The table lists the minimum direct gap and effective electron mass of 12 crystals of two elements, all calculated with GLLB-SC in GPAW. The calculations used structures previously relaxed with HSE06+D3.

| crystal | structure | minimum direct gap (eV) | electron mass (mₑ) |
|---|---|---|---|
| MoS2 | P6_3/mmc | 2.1 | 0.6 |
| SnS2 | CdI2 type | 3.2 | 0.5 |
| HfSe2 | CdI2 type | 2.2 | 0.5 |
| GaSe | P-6m2 | 1.8 | 0.2 |
| Se2C | rutile | 3.7 | 1.4 |
| CO2 | rutile | 11.6 | 0.8 |
| CS2 | P4_2/mnm | 4.8 | 1.8 |
| Te2C | P4_2/mnm | 2.4 | 0.9 |
| CS2 | rutile | 4.8 | 1.8 |
| CO2 | P4_2/mnm | 11.6 | 0.8 |
| HfS3 | P2_1/m | 2.1 | 0.6 |
| PtS2 | CdI2 type | 1.3 | 0.3 |

In most cases, a larger minimum direct gap went with a larger effective electron mass. CO2 (rutile) and Se2C went against this. With a minimum direct gap of 11.6 eV, CO2 (rutile) exceeded Se2C, at 3.7 eV, yet the effective electron mass of CO2 (rutile) was 0.8 mₑ and thus smaller than the 1.4 mₑ of Se2C.